# Crystals of space group P4/mmm that contain oxygen: calculated density, mean nearest-neighbour distance and formation energy

Using PBEsol in VASP, we calculate the density, mean nearest-neighbour distance and formation energy for each of 8 crystals of space group P4/mmm that contain oxygen. The table shows the values.

```
crystal     density (g/cm³)  mean nearest-neighbour distance (Å)  formation energy (eV/atom)
Ge2SnO3                6.47                                 2.14                       -0.83
Sr2InPO6               5.69                                 2.01                       -2.22
NaZr2AlO6              4.14                                 2.16                       -2.39
Zr2SnPbO6              7.09                                 2.24                       -2.47
CsKNb2O6               5.70                                 2.19                       -2.52
Sc3TiAl2O9             4.19                                 1.95                       -2.94
SrHf2PbO6              9.00                                 2.22                       -3.05
Ba3HfNb2O9             7.41                                 2.21                       -3.18
```

The mean nearest-neighbour distance is largest for Zr2SnPbO6, at 2.24 Å, and smallest for Sc3TiAl2O9, at 1.95 Å. The mean nearest-neighbour distance tends to rise with the density: where the density is higher, the mean nearest-neighbour distance is mostly larger too. Sr2InPO6 and NaZr2AlO6 go against this tendency. The density of Sr2InPO6 is higher (5.69 g/cm³ against 4.14 g/cm³), yet its mean nearest-neighbour distance is smaller (2.01 Å against 2.16 Å). Calculations of this kind do not show whether all of these crystals can be made, and some exist only on paper.